Calculated band gap and electron affinity for films that contain scandium

Calculations with LDA in CP2K supplied the band gap and electron affinity for the 8 films that contain scandium listed here. The atomic positions and cell shapes come from a prior relaxation at the r2SCAN level.

```
crystal            crystal structure    film  band gap (eV)  electron affinity (eV)
ScGaO3(001)                     Pnma  10.0 Å            2.8                   3.979
Cs2ScCoBr6(10-10)              P-3m1   6.6 Å            0.6                   2.594
ScGa3C3(11-20)                 P-6m2   8.6 Å            0.2                   3.901
ScInO3(0001)                     R-3   4.8 Å            2.1                   3.687
ScOF(010)                     P2_1/c   7.7 Å            2.9                   1.287
Sc3AlN4(010)                    C2/m   7.7 Å            0.5                   3.222
YSc4N5(100)                     I4/m  14.4 Å            0.2                   3.644
Sc4InN5(010)                    Immm   6.8 Å            0.6                   3.587
```

No consistent connection between electron affinity and band gap can be read from these values. Although their electron affinities are almost equal (3.687 eV for ScInO3(0001), 3.644 eV for YSc4N5(100)), the two differ markedly in band gap, at 2.1 eV and 0.2 eV.